On the volume per atom, maximum atomic spin moment and formation energy of crystals that contain magnesium

The following table holds calculated volume per atom, maximum atomic spin moment and formation energy for 6 crystals that contain magnesium. The calculations used LDA and were run in the unnamed code.

| crystal | structure | volume per atom (Å³) | max. spin moment of an atom (μB) | formation energy (eV/atom) |
|---|---|---|---|---|
| EuMg2Cu9 | P6_3/mmc | 13.68 | 6.554 | -0.15 |
| Sr3MgFe2O6 | P4/mmm | 12.50 | 2.246 | -2.42 |
| PrMg2Cu9 | P6_3/mmc | 13.64 | 1.931 | -0.13 |
| MgNiS2 | Fd-3m | 14.58 | 0.499 | -0.83 |
| Sr3MgIrO6 | R-3c | 12.85 | 0.343 | -2.63 |
| Sr6MgCdIr2O12 | R32 | 13.18 | 0.338 | -2.47 |

The largest maximum atomic spin moment in the table belongs to EuMg2Cu9, the smallest maximum atomic spin moment to Sr6MgCdIr2O12. A higher formation energy is, for the most part, accompanied by a larger maximum atomic spin moment. PrMg2Cu9 and EuMg2Cu9 go against this tendency: PrMg2Cu9 has the higher formation energy of the two (-0.13 eV/atom against -0.15 eV/atom), yet its maximum atomic spin moment, 1.931 μB, is smaller than that of EuMg2Cu9, 6.554 μB.